# Calculated density of states near the Fermi level and formation energy of crystals of two elements

Each row of the table is one of 10 crystals of two elements. The columns give density of states near the Fermi level and formation energy, calculated with PBEsol and the program Quantum ESPRESSO.

```json
[
  {"crystal": "Cr3Ge (Cu3Au type)", "DOS within 0.2 eV of the Fermi level (states/eV per atom)": 1.4, "formation energy (eV/atom)": 0.12},
  {"crystal": "OsSi (CsCl type)", "DOS within 0.2 eV of the Fermi level (states/eV per atom)": 0.1, "formation energy (eV/atom)": -0.41},
  {"crystal": "SnPb (CsCl type)", "DOS within 0.2 eV of the Fermi level (states/eV per atom)": 0.6, "formation energy (eV/atom)": 0.04},
  {"crystal": "CoP (Pnma)", "DOS within 0.2 eV of the Fermi level (states/eV per atom)": 0.5, "formation energy (eV/atom)": -0.70},
  {"crystal": "Mn2Ni (P4/nmm)", "DOS within 0.2 eV of the Fermi level (states/eV per atom)": 1.3, "formation energy (eV/atom)": 0.00},
  {"crystal": "Al2Re (CdI2 type)", "DOS within 0.2 eV of the Fermi level (states/eV per atom)": 0.2, "formation energy (eV/atom)": -0.11},
  {"crystal": "LiIr3 (Imm2)", "DOS within 0.2 eV of the Fermi level (states/eV per atom)": 0.7, "formation energy (eV/atom)": -0.13},
  {"crystal": "FePd (CsCl type)", "DOS within 0.2 eV of the Fermi level (states/eV per atom)": 1.5, "formation energy (eV/atom)": 0.09},
  {"crystal": "PtSi (CsCl type)", "DOS within 0.2 eV of the Fermi level (states/eV per atom)": 0.3, "formation energy (eV/atom)": -0.29},
  {"crystal": "MgSb2 (P2_1/m)", "DOS within 0.2 eV of the Fermi level (states/eV per atom)": 0.3, "formation energy (eV/atom)": -0.10}
]
```

The highest density of states near the Fermi level in the table belongs to FePd, at 1.5 states/eV per atom. The lowest belongs to OsSi, at 0.1 states/eV per atom. The formation energy and the density of states near the Fermi level go roughly hand in hand here. A higher formation energy generally comes with a higher density of states near the Fermi level. An exception to the trend: Al2Re has a higher formation energy than CoP (-0.11 eV/atom against -0.70 eV/atom), but a lower density of states near the Fermi level (0.2 states/eV per atom against 0.5 states/eV per atom). We find the same kind of exception for MgSb2 and LiIr3. Here MgSb2 has the higher formation energy, -0.10 eV/atom compared with -0.13 eV/atom. Its density of states near the Fermi level should then follow the tendency. Instead, the density of states near the Fermi level of MgSb2 is lower, at 0.3 states/eV per atom compared with 0.7 states/eV per atom for LiIr3.